## Calculated formation energy, band gap on the k-point mesh and maximum atomic spin moment of crystals that contain fluorine

For 10 crystals that contain fluorine, the formation energy, band gap on the k-point mesh and maximum atomic spin moment were calculated with PBE+U in VASP 6.6.1 and are given in the table. Gaps under 0.1 eV are given as zero.

<table>
<tr><th>crystal</th><th>formation energy (eV/atom)</th><th>gap on the k-point mesh (eV)</th><th>max. spin moment of an atom (μB)</th></tr>
<tr><td>Rb2EuBe2F8 (R-3m)</td><td>-3.57</td><td>3.1</td><td>6.7</td></tr>
<tr><td>Rb2LiCrF6 (Fm-3m)</td><td>-3.13</td><td>4.1</td><td>2.9</td></tr>
<tr><td>Cs2KVF7 (P4/mbm)</td><td>-3.11</td><td>2.0</td><td>1.0</td></tr>
<tr><td>Ca2V2O6F (P1)</td><td>-2.99</td><td>1.4</td><td>1.0</td></tr>
<tr><td>KMgNiF6 (Imma)</td><td>-2.85</td><td>2.2</td><td>2.3</td></tr>
<tr><td>Cs4Co3NiF12 (Im-3m)</td><td>-2.59</td><td>3.3</td><td>2.8</td></tr>
<tr><td>Rb2NiAgF6 (Fm-3m)</td><td>-2.37</td><td>0.0</td><td>1.7</td></tr>
<tr><td>MnHgF3 (Cmcm)</td><td>-2.24</td><td>0.0</td><td>4.3</td></tr>
<tr><td>MnCr2Ag6F18 (P-3m1)</td><td>-2.05</td><td>0.0</td><td>3.0</td></tr>
<tr><td>Eu2BN2F (Pnma)</td><td>-1.95</td><td>1.0</td><td>6.7</td></tr>
</table>

The formation energy ranges from -3.57 eV/atom for Rb2EuBe2F8 to -1.95 eV/atom for Eu2BN2F. In general, the formation energy is lower where the band gap on the k-point mesh is larger. The tendency does not hold for Cs4Co3NiF12 and Cs2KVF7. Although Cs4Co3NiF12 has a larger band gap on the k-point mesh, 3.3 eV against 2.0 eV, its formation energy of -2.59 eV/atom is higher than the -3.11 eV/atom of Cs2KVF7. A similar exception appears for Eu2BN2F relative to Rb2NiAgF6. Its band gap on the k-point mesh is larger (1.0 eV against 0.0 eV), while its formation energy is higher (-1.95 eV/atom against -2.37 eV/atom). Crystals that contain rubidium, 3 in number, have a mean formation energy of -3.02 eV/atom, while the rest average -2.54 eV/atom.